### Table of density, lattice parameter a and shear modulus for crystals of space group F-43m

The following density, lattice parameter a and shear modulus of 16 crystals of space group F-43m were calculated with GPAW 26.7.0 at the LDA level.

| crystal | density (g/cm³) | a (Å) | shear modulus (GPa) |
|---|---|---|---|
| LiZnPtSn | 10.6 | 6.234 | 29.14 |
| LiAgPtSn | 11.2 | 6.331 | 18.76 |
| Li2InAu | 8.4 | 6.358 | 24.01 |
| BaSrZrTiO6 | 5.9 | 8.012 | 108.22 |
| Li2AgPb | 7.8 | 6.530 | 21.28 |
| Fe2CoGe | 9.3 | 5.577 | 84.36 |
| TiSiO4 | 1.9 | 7.869 | 25.62 |
| BaSrZrSnO6 | 6.5 | 8.154 | 100.73 |
| BaSrTiSnO6 | 6.4 | 7.952 | 109.47 |
| Li2GaAu | 8.3 | 6.086 | 33.66 |
| TaRuW2 | 17.7 | 6.245 | 127.00 |
| MgAgPdSn | 8.8 | 6.467 | 27.07 |
| LiMgAgSn | 6.1 | 6.552 | 20.94 |
| BaSrNbAlO6 | 6.2 | 7.788 | 117.42 |
| Li2InAg | 6.0 | 6.383 | 23.48 |
| TaMnAlIr | 13.9 | 6.010 | 129.57 |

- TaMnAlIr has the highest shear modulus in the table (129.57 GPa), and LiAgPtSn has the lowest shear modulus (18.76 GPa).
- The table gives no sign of a systematic relation between shear modulus and density.
- Averaged over the 7 crystals that contain lithium, the shear modulus is 24.47 GPa, compared with 92.16 GPa for the rest.